## Results for the density and volume per atom of crystals that contain molybdenum

Using Quantum ESPRESSO 7.5 and PBE, we determined the density and volume per atom of 19 crystals that contain molybdenum. The table summarizes these results.

```
crystal,structure,density (g/cm³),volume per atom (Å³)
Ba2WMoO8,I-4,5.5,17.227
ZrHf2MoSi4,Pmmm,8.0,16.945
TiMoGe2,P-6m2,7.4,16.125
TiMoC,P3m1,6.8,12.649
W2MoSi6,Immm,8.5,13.644
W3Mo5,P2/m,13.4,15.925
VMo2Si5Ge,I4mm,6.2,13.657
NiAg2PtMo4,Pmm2,11.5,15.377
Ti2MoSi2C5,R3m,4.2,12.038
CrMoCN,R3m,7.5,9.651
VMoN2,P-6m2,7.7,9.403
MoPb2O5,C2/m,6.6,18.580
MoP,P6_3/mmc,7.3,14.524
NbPtIrMo5,Pmm2,12.5,15.908
WMo3N4,P-3m1,10.8,10.114
Hg2MoO4,I4/mmm,8.7,15.271
Ba2CaMoO6,Fm-3m,5.6,15.116
MoSiGe,I4mm,7.5,14.471
Li2MoSnO6,R3,5.0,10.706
```

The highest density in the table was found for W3Mo5, at 13.4 g/cm³, and the lowest for Ti2MoSi2C5, at 4.2 g/cm³. We found no systematic connection between the volume per atom and the density here. Density was obtained as the mean atomic mass divided by the volume per atom. With mass in u and volume in Å³, the quotient was multiplied by 1.6605 to give g/cm³. These results did not indicate whether all listed crystals are accessible in practice, and some of them have been described only on paper.